This table gives 14 crystals that contain oxygen with their elastic constant C13, longitudinal speed of sound and minimum optical phonon frequency, calculated in VASP 6.6.1 with PBE. Mean atomic mass is not a calculated result. It follows from the formula.

| crystal | structure | C13 (GPa) | longitudinal speed of sound (km/s) | min. optical phonon at Γ (cm⁻¹) | mean atomic mass (u) |
|---|---|---|---|---|---|
| PdO | P4_2/mmc | 141.61 | 5.09 | 150.28 | 61.2 |
| WO3 | P4/nmm | 83.63 | 6.42 | −162.49 | 58.0 |
| Li2TaAsO6 | P4/m | 61.78 | 7.39 | −211.36 | 36.6 |
| Na2TaNbO6 | P4/m | 61.55 | 7.03 | −150.76 | 41.6 |
| NaLaSO | P4/nmm | 32.94 | 4.59 | 40.72 | 52.5 |
| Ba2TaAlO6 | P4/mmm | 99.55 | 6.36 | 96.29 | 57.9 |
| LaGa2BiO6 | R3 | 61.97 | 5.21 | 90.54 | 58.3 |
| CaLi2MgP2O8 | P-3 | 53.85 | 7.19 | −54.58 | 19.2 |
| Sr3Zr2SnO9 | P4/mmm | 74.78 | 7.00 | −40.54 | 47.2 |
| Al3BiO6 | R3 | 82.18 | 6.81 | 125.71 | 38.6 |
| GeO2 | P4_2/mnm | 150.04 | 7.84 | 150.92 | 34.9 |
| Li2NbAsO6 | R-3 | 95.90 | 8.18 | 53.01 | 27.8 |
| Sc2AlBiO6 | R3 | 105.94 | 6.53 | 109.12 | 42.2 |
| LiPO2 | R-3m | 47.80 | 7.83 | −385.68 | 17.5 |

A higher minimum optical phonon frequency generally goes with a higher elastic constant C13 here, though not in every case. Compare NaLaSO and WO3. NaLaSO has a higher minimum optical phonon frequency (40.72 cm⁻¹ vs −162.49 cm⁻¹), but its elastic constant C13 is lower: 32.94 GPa vs 83.63 GPa. Crystals that contain lithium (4 of them) average −149.65 cm⁻¹ in minimum optical phonon frequency. The others average 40.98 cm⁻¹. The minimum optical phonon frequency of GeO2, 150.92 cm⁻¹, is the highest in the table. That of LiPO2, −385.68 cm⁻¹, is the lowest. The negative values are imaginary phonon frequencies. They indicate that the structure is not stable in this form.